For 16 crystals that contain oxygen, density, mean nearest-neighbour distance, effective electron mass and band gap were calculated with PBE, using CP2K 2026.2. The results are collected below.

```
crystal	density (g/cm³)	mean nearest-neighbour distance (Å)	electron mass (mₑ)	band gap (eV)
CsYSn2O6 (I-42m)	6.4	2.235	0.2	0.45
SiGeS3O (P1)	2.7	1.929	1.0	2.51
MgZnAl4O8 (F-43m)	3.9	1.940	0.4	4.29
AgBiO2 (C2/c)	8.7	2.279	0.5	1.11
KLiTa2O6 (Cmmm)	6.7	2.141	0.4	2.24
RbAlSiO4 (P6_3)	3.1	1.861	0.5	4.55
Sr2TiPbO6 (P4mm)	5.7	2.118	0.3	0.50
LuScO3 (R32)	6.9	2.139	3.0	4.31
SrCaHf2O6 (P4/mmm)	7.0	2.223	0.5	3.76
La2Zr2O7 (Fd-3m)	5.9	2.181	0.9	4.02
YAl3O6 (R3)	4.5	1.920	0.4	4.90
CaBHO3 (P2_1/c)	2.5	1.424	0.5	4.94
CaHfMoO6 (P312)	5.6	2.006	1.7	2.55
Lu2MgO4 (I4/mmm)	8.7	2.012	0.3	3.08
SiGeO4 (P2)	3.4	1.673	0.5	4.02
BaSrZrPbO6 (F-43m)	6.6	2.287	0.4	1.98
```

Splitting the table by whether the crystals contain silicon gives a mean density of 3.1 g/cm³ for those 3 and 6.1 g/cm³ for the others. In general, the mean nearest-neighbour distance increases with the density, though not in every case. Lu2MgO4 and CsYSn2O6 go against this. Lu2MgO4 has the higher density (8.7 g/cm³ against 6.4 g/cm³), yet its mean nearest-neighbour distance, 2.012 Å, is smaller than that of CsYSn2O6, 2.235 Å. The tendency likewise fails for SrCaHf2O6 and BaSrZrPbO6. With 7.0 g/cm³ against 6.6 g/cm³, SrCaHf2O6 has the higher density, while its mean nearest-neighbour distance (2.223 Å) is smaller than that of BaSrZrPbO6 (2.287 Å).